Runs in VASP with r2SCAN gave the degree of spin polarisation near the Fermi level, net spin moment per atom and Fermi velocity of the 16 crystals that contain ruthenium listed in the table. The calculations started from structures already relaxed with PBEsol. The mean atomic mass was added from the formula and did not come from the calculations.

<table>
<tr><th>crystal</th><th>structure</th><th>mean atomic mass (u)</th><th>degree of spin polarisation (%)</th><th>net moment per atom (μB)</th><th>mean Fermi velocity (×10⁵ m/s)</th></tr>
<tr><td>MnCoRuSi</td><td>F-43m</td><td>60.8</td><td>87.7</td><td>1.006</td><td>1.87</td></tr>
<tr><td>AlCoNiRu</td><td>F-43m</td><td>61.4</td><td>38.8</td><td>0.686</td><td>2.50</td></tr>
<tr><td>GaRu3</td><td>Fm-3m</td><td>93.2</td><td>29.3</td><td>0.611</td><td>2.58</td></tr>
<tr><td>V2FeRu</td><td>P4/mmm</td><td>64.7</td><td>26.8</td><td>0.315</td><td>2.67</td></tr>
<tr><td>AlRuN2</td><td>P-4m2</td><td>39.0</td><td>67.9</td><td>0.156</td><td>2.78</td></tr>
<tr><td>CoCuRu2</td><td>Pmm2</td><td>81.2</td><td>4.2</td><td>0.622</td><td>2.88</td></tr>
<tr><td>Fe2PdRu</td><td>Pmmm</td><td>79.8</td><td>11.1</td><td>1.403</td><td>3.14</td></tr>
<tr><td>Fe2RuPb</td><td>Heusler</td><td>105.0</td><td>55.4</td><td>1.712</td><td>3.48</td></tr>
<tr><td>CoNiRu2</td><td>P3m1</td><td>79.9</td><td>23.5</td><td>0.616</td><td>3.55</td></tr>
<tr><td>CoAgPtRu</td><td>Pmmm</td><td>115.7</td><td>56.7</td><td>1.157</td><td>3.96</td></tr>
<tr><td>TaCoNiRu</td><td>Pmmm</td><td>99.9</td><td>38.2</td><td>0.352</td><td>4.06</td></tr>
<tr><td>TaAlCoRu</td><td>Pmmm</td><td>92.0</td><td>89.3</td><td>0.247</td><td>4.10</td></tr>
<tr><td>FeRu2Si</td><td>Heusler</td><td>71.5</td><td>76.9</td><td>1.019</td><td>4.20</td></tr>
<tr><td>MnRu3</td><td>R-3m</td><td>89.5</td><td>30.8</td><td>1.493</td><td>4.26</td></tr>
<tr><td>NiIrRuGe</td><td>P4mm</td><td>106.2</td><td>30.7</td><td>0.481</td><td>4.26</td></tr>
<tr><td>Ag3Ru</td><td>Cmmm</td><td>106.2</td><td>36.8</td><td>0.359</td><td>6.45</td></tr>
</table>

Comparing the mean atomic mass with the degree of spin polarisation near the Fermi level gave no clear pattern for this set. Mean degree of spin polarisation near the Fermi level: 65.3 % for the 3 crystals that contain aluminium, 39.1 % for the others.